# Results for point defects in crystals that contain zinc: gap between filled and empty levels and substitution energy

Here we collect gap between filled and empty levels and substitution energy of 10 point defects in crystals that contain zinc, each value calculated with r2SCAN+rVV10 using the unnamed code.

| crystal | crystal structure | defect | gap between filled and empty levels (eV) | substitution energy (eV) |
|---|---|---|---|---|
| InGaZnO4 | R3m | Re-doped, cell of 28 atoms | 0.00 | 5.38 |
| ZnTe | zinc blende | P-doped, cell of 32 atoms | 0.00 | 3.91 |
| ZnS | zinc blende | Ge-doped, cell of 32 atoms | 1.68 | 2.77 |
| ZnCd2Te3 | Imm2 | Sb-doped, cell of 30 atoms | 0.00 | 2.73 |
| Cu2ZnSnS4 | I-42m | Ge-doped, cell of 32 atoms | 0.09 | 2.54 |
| Zn4SeS3 | R3m | Hg-doped, cell of 32 atoms | 1.93 | 1.65 |
| ZnGeAs2 | I-42d | Pb-doped, cell of 40 atoms | 0.53 | 0.66 |
| Zn2AlCuTe4 | I-42m | In-doped, cell of 40 atoms | 1.54 | 0.33 |
| ZnHgSn2Sb4 | I-4 | Al-doped, cell of 32 atoms | 0.00 | -0.23 |
| Zn3CdO4 | Cm | Y-doped, cell of 32 atoms | 0.00 | -4.22 |

The 3 crystals that contain sulfur have a mean gap between filled and empty levels of 1.23 eV. The others average 0.30 eV. For this set, knowing the gap between filled and empty levels tells us little about the substitution energy. The defects are neutral, and their energies refer to atoms exchanged with the pure elements.